**Table of minimum direct gaps for a set of crystals of space group Cmmm**

For this screening we calculated the minimum direct gaps of 7 crystals of space group Cmmm using PBE as implemented in SIESTA 5.4.2, and the results are collected in the table. The mean atomic mass in the table is not a calculated result but follows directly from each formula.

| crystal | mean atomic mass (u) | minimum direct gap (eV) |
|---|---|---|
| NbAlO4 | 30.6 | 1.31 |
| Sc2AlInN4 | 36.0 | 0.91 |
| ZrGeO4 | 38.0 | 1.14 |
| Ba3ZrTi2O9 | 49.5 | 2.15 |
| W2TeO9 | 53.3 | 1.35 |
| ZrHf2SnO8 | 57.9 | 2.56 |
| ZrHf3O8 | 62.9 | 3.62 |

Sorting the table by mean atomic mass shows that the minimum direct gap mostly increases along with it, in the sense that a higher mean atomic mass tends to go with a larger minimum direct gap. An exception to this trend shows up with Sc2AlInN4 and NbAlO4. Although Sc2AlInN4 has the higher mean atomic mass of the two (36.0 u against 30.6 u), its minimum direct gap is smaller, at 0.91 eV against 1.31 eV.